This table covers 7 crystals of three elements. It gives their minimum direct gaps, calculated with LDA. The program was FLEUR MaX-R8.1. Structures: relaxed first with PBEsol, a separate method. Mean atomic mass comes from the chemical formula alone, not from the calculations.

| crystal | structure | mean atomic mass (u) | minimum direct gap (eV) |
|---|---|---|---|
| Al3GaO6 | R3 | 24.7 | 4.86 |
| BaMg2O3 | Immm | 39.0 | 3.30 |
| NaLaO2 | I4_1/amd | 48.5 | 3.00 |
| Al3InN4 | C2/m | 31.5 | 1.92 |
| MgZnO2 | Pmn2_1 | 30.4 | 1.82 |
| KPt2S3 | R-3m | 87.6 | 1.15 |
| Zn3Te2Se | I-4m2 | 88.4 | 0.89 |

- Of all entries, Al3GaO6 has the largest minimum direct gap: 4.86 eV. At the other end is Zn3Te2Se, with 0.89 eV.
- There is a negative tendency. Where the minimum direct gap is larger, the mean atomic mass is mostly lower.
- Compare BaMg2O3 and MgZnO2. The minimum direct gap of BaMg2O3 is larger: 3.30 eV against 1.82 eV. But its mean atomic mass is higher: 39.0 u against 30.4 u.
- Split the table. The 4 crystals that contain oxygen average 3.25 eV in minimum direct gap. The others average 1.32 eV.